In this experiment 10 crystals that contain gallium were calculated with PBE in VASP, and their mean nearest-neighbour distance and effective hole mass are set out below. The mean atomic mass is fixed by the composition and is not an outcome of the calculations.

```json
[
  {"crystal": "Al3Ga2BN6", "structure": "P31m", "mean atomic mass (u)": 26.27, "mean nearest-neighbour distance (Å)": 1.7834, "hole mass (mₑ)": 0.58},
  {"crystal": "Al3Ga2InP6", "structure": "Cm", "mean atomic mass (u)": 43.42, "mean nearest-neighbour distance (Å)": 2.3929, "hole mass (mₑ)": 0.27},
  {"crystal": "Al4Ga3As3P4", "structure": "R3m", "mean atomic mass (u)": 47.55, "mean nearest-neighbour distance (Å)": 2.4064, "hole mass (mₑ)": 0.21},
  {"crystal": "GaTlTeSe", "structure": "P4/mbm", "mean atomic mass (u)": 120.17, "mean nearest-neighbour distance (Å)": 2.7251, "hole mass (mₑ)": 0.63},
  {"crystal": "AlGaIn2N4", "structure": "I-42m", "mean atomic mass (u)": 47.80, "mean nearest-neighbour distance (Å)": 1.9959, "hole mass (mₑ)": 0.23},
  {"crystal": "GaAl3As4", "structure": "Pm", "mean atomic mass (u)": 56.29, "mean nearest-neighbour distance (Å)": 2.4797, "hole mass (mₑ)": 0.21},
  {"crystal": "AlGa3In2P6", "structure": "C2", "mean atomic mass (u)": 54.30, "mean nearest-neighbour distance (Å)": 2.4186, "hole mass (mₑ)": 0.20},
  {"crystal": "Al2Ga3InP6", "structure": "P3m1", "mean atomic mass (u)": 46.98, "mean nearest-neighbour distance (Å)": 2.3925, "hole mass (mₑ)": 0.32},
  {"crystal": "ScAlGaBiO6", "structure": "R3", "mean atomic mass (u)": 44.66, "mean nearest-neighbour distance (Å)": 1.9988, "hole mass (mₑ)": 1.88},
  {"crystal": "AlGa3InN5", "structure": "P1", "mean atomic mass (u)": 42.10, "mean nearest-neighbour distance (Å)": 1.9579, "hole mass (mₑ)": 0.39}
]
```

No crystal in the table exceeds GaTlTeSe in mean nearest-neighbour distance (2.7251 Å), and none falls below Al3Ga2BN6 (1.7834 Å). The mean atomic mass and the mean nearest-neighbour distance broadly go together: crystals whose mean atomic mass is higher mostly have a larger mean nearest-neighbour distance. The tendency fails for AlGaIn2N4 relative to Al3Ga2InP6: the mean atomic mass is higher for AlGaIn2N4 (47.80 u, as against 43.42 u), whereas the mean nearest-neighbour distance is smaller (1.9959 Å, as against 2.3929 Å).